The maximum atomic spin moments of 7 crystals of 5 elements were computed with LDA in VASP. The table collects the results. Before these calculations, the structures were relaxed with PBE. The mean atomic mass follows directly from the formula and was not calculated.

```
crystal	mean atomic mass (u)	max. spin moment of an atom (μB)
CsCrAsPTe7 (P1)	107.6	2.81
Mn2Cd2AsPI2 (P3m1)	86.8	3.84
Mn3Co3SbAsP (P-6)	63.3	2.78
Al8Co4Ni2PtRh (I4/mmm)	54.2	0.38
ZrTi2TaVN5 (Imm2)	48.9	0.09
BaSrTiRuO6 (F-43m)	47.0	1.11
BaSrTiRuO6 (P4/nmm)	47.0	0.30
```

Of all entries, Mn2Cd2AsPI2 has the largest maximum atomic spin moment (3.84 μB). ZrTi2TaVN5 has the smallest (0.09 μB). Crystals with a larger maximum atomic spin moment mostly have a higher mean atomic mass as well.

Compare BaSrTiRuO6 (F-43m) and ZrTi2TaVN5. The maximum atomic spin moment is 1.11 μB for BaSrTiRuO6 (F-43m) and 0.09 μB for ZrTi2TaVN5. The mean atomic mass of BaSrTiRuO6 (F-43m), 47.0 u, is nevertheless lower than that of ZrTi2TaVN5, 48.9 u. Although CsCrAsPTe7 and Mn3Co3SbAsP have similar maximum atomic spin moments, 2.81 μB and 2.78 μB, their mean atomic masses of 107.6 u and 63.3 u are clearly different.